**Computed substitution energy, density of states near the Fermi level and change in volume per atom for point defects in crystals that contain tin**

We report here the substitution energy, density of states near the Fermi level and change in volume per atom of 6 point defects in crystals that contain tin, each calculated with PBEsol in VASP 6.6.1.

\begin{tabular}{lrrrrr}
\hline
crystal & crystal structure & defect & substitution energy (eV) & DOS within 0.4 eV of the Fermi level (states/eV per atom) & change in volume (\%) \\
\hline
HgPtSn & half-Heusler & Ni-doped, cell of 24 atoms & 0.550 & 0.4 & -1.76 \\
AuSnBi & P3m1 & Al-doped, cell of 27 atoms & 0.210 & 0.5 & -1.38 \\
Zr3Sn & Pm-3n & Ge-doped, cell of 32 atoms & 0.079 & 1.3 & -0.96 \\
Ag3Sn & Pmmn & Zn-doped, cell of 32 atoms & 0.241 & 0.3 & -0.14 \\
SiSn & P3m1 & Mg-doped, cell of 36 atoms & 1.000 & 0.2 & -0.03 \\
Si3Ge2SnC2 & P3m1 & Sb-doped, cell of 32 atoms & 1.407 & 0.2 & 0.75 \\
\hline
\end{tabular}

A higher substitution energy mostly goes together with a lower density of states near the Fermi level. For Ni-doped HgPtSn and Zn-doped Ag3Sn, the trend does not hold: the substitution energy is 0.550 eV for Ni-doped HgPtSn and 0.241 eV for Zn-doped Ag3Sn, whereas the density of states near the Fermi level is 0.4 states/eV per atom and 0.3 states/eV per atom, respectively, so the density of states near the Fermi level of Ni-doped HgPtSn is higher.